Computed lattice parameter c, mean nearest-neighbour distance and formation energy for crystals with the wurtzite structure

For 16 crystals with the wurtzite structure, the lattice parameter c, mean nearest-neighbour distance and formation energy given below were calculated with MACE-MPA-0 in MACE.

| crystal | c (Å) | mean nearest-neighbour distance (Å) | formation energy (eV/atom) |
|---|---|---|---|
| SnC | 5.9162 | 2.1912 | 0.74 |
| GeC | 5.3893 | 2.0028 | 0.38 |
| TaAs | 8.9586 | 2.5797 | 0.10 |
| WP | 8.1948 | 2.3860 | 0.04 |
| SiGe | 6.5120 | 2.4175 | 0.03 |
| GeSn | 7.1130 | 2.6477 | 0.01 |
| PdO | 6.8508 | 2.0834 | -0.13 |
| SiC | 5.0801 | 1.9012 | -0.27 |
| BeTe | 6.6484 | 2.4726 | -0.39 |
| CuCl | 6.3801 | 2.3361 | -0.48 |
| ZnTe | 7.1710 | 2.6885 | -0.50 |
| NbN | 5.9738 | 1.9691 | -0.77 |
| PaN | 6.3854 | 2.2222 | -1.16 |
| MgSe | 6.8942 | 2.5993 | -1.27 |
| LiCl | 6.3477 | 2.4090 | -1.93 |
| BeO | 4.4323 | 1.6582 | -2.88 |

No crystal in the table exceeds TaAs in lattice parameter c, at 8.9586 Å, and none falls below BeO, at 4.4323 Å. Crystals with a larger mean nearest-neighbour distance tend to have a larger lattice parameter c as well. The trend does not hold for LiCl relative to PdO. The mean nearest-neighbour distance is larger for LiCl (2.4090 Å) than for PdO (2.0834 Å), while the lattice parameter c is smaller for LiCl (6.3477 Å) than for PdO (6.8508 Å). TaAs and MgSe have nearly the same mean nearest-neighbour distance, 2.5797 Å and 2.5993 Å, but clearly different values of lattice parameter c, 8.9586 Å and 6.8942 Å.